## Films that contain selenium compared by density of states near the Fermi level, surface energy and work function

Each row is one of 14 films that contain selenium. The columns give density of states near the Fermi level, surface energy and work function. Every value was calculated with PBEsol, using VASP 6.6.1.

| crystal | crystal structure | film | DOS within 0.2 eV of the Fermi level (states/eV per atom) | surface energy (J/m²) | work function (eV) |
|---|---|---|---|---|---|
| In3TeSeS(11-20) | P3m1 | 8.3 Å | 0.355 | 0.30 | 4.327 |
| In2TeSe(11-20) | R-3m | 8.5 Å | 0.265 | 0.35 | 4.251 |
| KNi2Se2(101) | I4/mmm | 3.7 Å | 0.834 | 0.40 | 4.363 |
| Ba2TiMnSe6(10-10) | P-3m1 | 18.0 Å | 0.329 | 0.26 | 4.070 |
| TiSe(001) | Pnma | 6.2 Å | 1.009 | 1.02 | 4.006 |
| LaSe(110) | rock salt | 6.4 Å | 0.553 | 0.98 | 2.475 |
| CuSe2(001) | Pa-3 | 6.0 Å | 0.842 | 0.27 | 5.242 |
| CoSe(10-10) | NiAs type | 9.2 Å | 0.925 | 0.66 | 4.966 |
| Ti2SeS(100) | Imm2 | 8.2 Å | 0.848 | 1.65 | 3.754 |
| ZnCuSe2(11-20) | R3m | 3.9 Å | 0.855 | 0.43 | 5.758 |
| Pd7Se2(010) | P2_1/c | 10.7 Å | 0.605 | 1.26 | 4.865 |
| KTiSe2(11-20) | R3m | 5.6 Å | 0.447 | 0.36 | 3.241 |
| ScBSe3(100) | I-4m2 | 7.2 Å | 0.144 | 0.38 | 5.591 |
| Cd3Se2S(11-20) | P-3m1 | 5.9 Å | 0.344 | 0.71 | 5.000 |

No clear trend links the surface energy to the work function here. For work function, ZnCuSe2(11-20) leads with 5.758 eV. LaSe(110) comes last with 2.475 eV. A mean work function of 3.768 eV holds for the 4 crystals that contain titanium. The remaining ones average 4.684 eV.